## Calculated values of Grüneisen parameter and maximum zone-centre phonon frequency without LO shift across crystals of three elements

For 12 crystals of three elements, we calculated the Grüneisen parameter and maximum zone-centre phonon frequency without LO shift with PET-OMAD-S, using UPET 0.3.1, and the results are collected in the table below.

| crystal | Grüneisen parameter at 300 K | max. phonon at Γ, no LO shift (cm⁻¹) |
|---|---|---|
| ScRh3B (Pm-3m) | 1.96 | 587.76 |
| Al2NiRu (Heusler) | 1.80 | 342.99 |
| TaSiAs (P4/nmm) | 1.72 | 417.13 |
| NaTlO2 (R-3m) | 1.71 | 417.20 |
| TaCo2Ir (P4/mmm) | 1.65 | 240.40 |
| NaHF2 (R-3m) | 1.19 | 1715.22 |
| BaWO4 (I4_1/a) | 1.11 | 909.90 |
| HfBeSi (P6_3/mmc) | 1.08 | 695.22 |
| In2HgTe4 (I-4) | 0.91 | 172.93 |
| NbCo2Rh (P4/mmm) | 0.85 | 239.84 |
| In2CdTe4 (I-4) | 0.80 | 173.57 |
| TaInO4 (P2/c) | 0.73 | 796.11 |

The Grüneisen parameter ranges from 0.73 for TaInO4 up to 1.96 for ScRh3B. Within this table, the Grüneisen parameter and the maximum zone-centre phonon frequency without LO shift show no clear relation to each other.